### Table of formation energy and minimum direct gap: crystals of three elements

For 12 crystals of three elements I calculated the formation energy and minimum direct gap with PBE+D3(BJ), using Quantum ESPRESSO 7.5. The results are in the table. Unlike the other columns, the mean atomic mass follows directly from the formula.

```
crystal,structure,formation energy (eV/atom),minimum direct gap (eV),mean atomic mass (u)
Ca2NF,P-3m1,-2.089,1.8,28.3
CaGeF4,P4/nmm,-2.950,4.2,31.4
SrCaF4,P4/nmm,-3.701,5.6,33.9
Rb2MgF4,I4/mmm,-3.173,6.6,38.7
SiPI,Ima2,0.015,0.8,62.0
ZnHgCl4,P-4m2,-0.921,2.2,68.0
LiLaBr4,R-3m,-1.742,2.0,77.6
InBiSe3,P2_1/m,-0.443,0.5,112.1
In2SbI,P6_3mc,-0.136,0.9,119.6
BiSeBr,Pnma,-0.661,1.6,122.6
CaPb2I6,P3m1,-1.279,2.3,135.1
HgPb2I6,P3m1,-0.795,1.5,152.9
```

Sorting by formation energy roughly reverses the order by minimum direct gap, since higher formation energies tend to come with smaller minimum direct gaps. I note ZnHgCl4 against Ca2NF as an exception: the formation energy is -0.921 eV/atom vs. -2.089 eV/atom, so the formation energy of ZnHgCl4 is higher, while its minimum direct gap, 2.2 eV, is larger than the 1.8 eV I get for Ca2NF. I get the highest formation energy for SiPI, at 0.015 eV/atom, and the lowest formation energy for SrCaF4, at -3.701 eV/atom. The 4 crystals that contain fluorine have a mean formation energy of -2.978 eV/atom, the others one of -0.745 eV/atom.